### Crystals that contain vanadium: longitudinal speed of sound and mean nearest-neighbour distance

The table below lists the longitudinal speed of sound and mean nearest-neighbour distance of 6 crystals that contain vanadium, calculated with vdW-DF-cx in SIESTA.

| crystal | longitudinal speed of sound (km/s) | mean nearest-neighbour distance (Å) |
|---|---|---|
| TiVN2 (P4/mmm) | 9.76 | 2.081 |
| VMn (CsCl type) | 7.78 | 2.464 |
| VFe (CsCl type) | 6.62 | 2.466 |
| VRu (CsCl type) | 6.27 | 2.584 |
| VGa (P4/mmm) | 5.72 | 2.638 |
| Ta2VMn (P2/m) | 5.01 | 2.609 |

- In most cases a crystal with a larger mean nearest-neighbour distance than another has a lower longitudinal speed of sound.
- Not every pair follows this. For VGa and Ta2VMn the mean nearest-neighbour distance is 2.638 Å and 2.609 Å, and the longitudinal speed of sound is 5.72 km/s and 5.01 km/s, so VGa has the larger mean nearest-neighbour distance but the higher longitudinal speed of sound.
- TiVN2 has the highest longitudinal speed of sound, 9.76 km/s, and Ta2VMn the lowest, 5.01 km/s.